For 13 strontium-doped crystals that contain oxygen, the distance to the site's neighbours and change in volume per atom given below were calculated at the r2SCAN level using the unnamed plane-wave code.

\begin{tabular}{lrrrr}
\hline
crystal & crystal structure & defect & mean distance to neighbours (Å) & change in volume (\%) \\
\hline
KNbO3 & Amm2 & Sr-doped, cell of 30 atoms & 2.7843 & -1.504 \\
BaSb2O6 & P-31m & Sr-doped, cell of 54 atoms & 2.6421 & -1.260 \\
BaZnSO & Cmcm & Sr-doped, cell of 32 atoms & 2.7368 & -1.220 \\
Ba2ZrTiO6 & P4mm & Sr-doped, cell of 30 atoms & 2.8851 & -0.837 \\
KPd2O3 & R-3m & Sr-doped, cell of 48 atoms & 2.5671 & -0.646 \\
Ba2ZrRuO6 & P4/mmm & Sr-doped, cell of 40 atoms & 2.8699 & -0.604 \\
LiLa2FeO6 & R-3 & Sr-doped, cell of 40 atoms & 2.6790 & -0.117 \\
Ca2NbBiO6 & Amm2 & Sr-doped, cell of 40 atoms & 2.5182 & 0.402 \\
BaCaW2O8 & I-4 & Sr-doped, cell of 48 atoms & 2.6365 & 1.360 \\
CaAl2O4 & P2\_1/m & Sr-doped, cell of 28 atoms & 2.4932 & 1.960 \\
YTaO4 & C2/c & Sr-doped, cell of 24 atoms & 2.5034 & 3.214 \\
TiO2 & P4\_2/mnm & Sr-doped, cell of 48 atoms & 2.3361 & 4.190 \\
PbTiO3 & P4mm & Sr-doped, cell of 40 atoms & 2.3826 & 6.462 \\
\hline
\end{tabular}

The distance to the site's neighbours ranges from 2.3361 Å for Sr-doped TiO2 to 2.8851 Å for Sr-doped Ba2ZrTiO6. Change in volume per atom and distance to the site's neighbours broadly run against each other in this set, with a larger change in volume per atom usually matched by a smaller distance to the site's neighbours. The tendency does not hold for Sr-doped Ba2ZrRuO6 compared with Sr-doped BaSb2O6. Although the change in volume per atom of Sr-doped Ba2ZrRuO6 is larger, −0.604 % as opposed to −1.260 %, its distance to the site's neighbours of 2.8699 Å is larger than the 2.6421 Å of Sr-doped BaSb2O6. Averaged over the 5 crystals that contain barium, the distance to the site's neighbours is 2.7541 Å. For the remaining crystals the mean is 2.5330 Å.